Table of electron affinity, minimum direct gap and ionisation energy for sheets that contain tin

Listed are 12 sheets that contain tin with their electron affinity, minimum direct gap and ionisation energy, all calculated with r2SCAN+rVV10 as implemented in VASP. Before these calculations, all structures had been relaxed with PBE+D3(BJ).

| crystal | form | electron affinity (eV) | minimum direct gap (eV) | ionisation energy (eV) |
|---|---|---|---|---|
| SnPbO2 | 4 layers | 2.5 | 1.80 | 3.42 |
| MgSn2O3 | 2 layers | 3.2 | 1.77 | 4.83 |
| SnO | 3 layers | 3.3 | 2.39 | 5.29 |
| GeSnSe4 | single layer | 5.6 | 0.61 | 6.05 |
| PtSnS4 | 3 layers | 5.0 | 1.51 | 6.24 |
| SnSe2 | 2 layers | 5.3 | 1.21 | 6.27 |
| SnPbI6 | single layer | 5.4 | 1.10 | 6.41 |
| ZrSnSe2S2 | single layer | 6.3 | 1.06 | 6.48 |
| TiSnS4 | 3 layers | 6.5 | 0.91 | 6.67 |
| GeSnS4 | 3 layers | 5.7 | 1.36 | 6.75 |
| Hf2SnS6 | 2 layers | 5.5 | 1.87 | 6.86 |
| SnS2 | parallel, S over Sn | 5.4 | 1.88 | 7.05 |

SnS2 has the highest ionisation energy in the table (7.05 eV), and SnPbO2 has the lowest ionisation energy (3.42 eV). A larger electron affinity generally goes with a higher ionisation energy across these crystals. Compare ZrSnSe2S2 with SnS2: the electron affinity is 6.3 eV against 5.4 eV, while the ionisation energy is 6.48 eV against 7.05 eV, so the ionisation energy of ZrSnSe2S2 is lower despite its larger electron affinity. Another counterexample comes from GeSnSe4, whose electron affinity (5.6 eV) is larger than that of SnPbI6 (5.4 eV). Its ionisation energy, however, is lower, at 6.05 eV versus 6.41 eV for SnPbI6. Averaged over the 3 crystals that contain oxygen, the ionisation energy is 4.51 eV, compared with 6.53 eV for the rest.